# Band gaps of crystals that contain gallium

The table below collects the band gaps for 10 crystals that contain gallium, computed with HSE06 in the unnamed plane-wave code. One column doesn't come from the calculations at all. The mean atomic mass follows directly from each formula.

| crystal | structure | mean atomic mass (u) | band gap (eV) |
|---|---|---|---|
| GaAsO4 | P3_121 | 34.8 | 5.4 |
| Ga2O3 | P-3m1 | 37.5 | 4.2 |
| GaAlN2 | R3m | 31.2 | 4.0 |
| GaS | R-3m | 50.9 | 2.9 |
| Al2GaP3 | Imm2 | 36.1 | 2.3 |
| GaN | rock salt | 41.9 | 2.0 |
| GaP | R-3m | 50.3 | 1.4 |
| GaAs | zinc blende | 72.3 | 1.4 |
| GaGeTe | R-3m | 90.0 | 0.9 |
| Ga2BAs3 | P3m1 | 62.5 | 0.8 |

As a rough rule in this table, a larger band gap goes along with a lower mean atomic mass, with some exceptions. One exception is GaS against GaN: GaS has the larger band gap (2.9 eV against 2.0 eV), yet its mean atomic mass is higher, 50.9 u against 41.9 u. Nothing in the table has a band gap above that of GaAsO4, 5.4 eV, or below that of Ga2BAs3, 0.8 eV.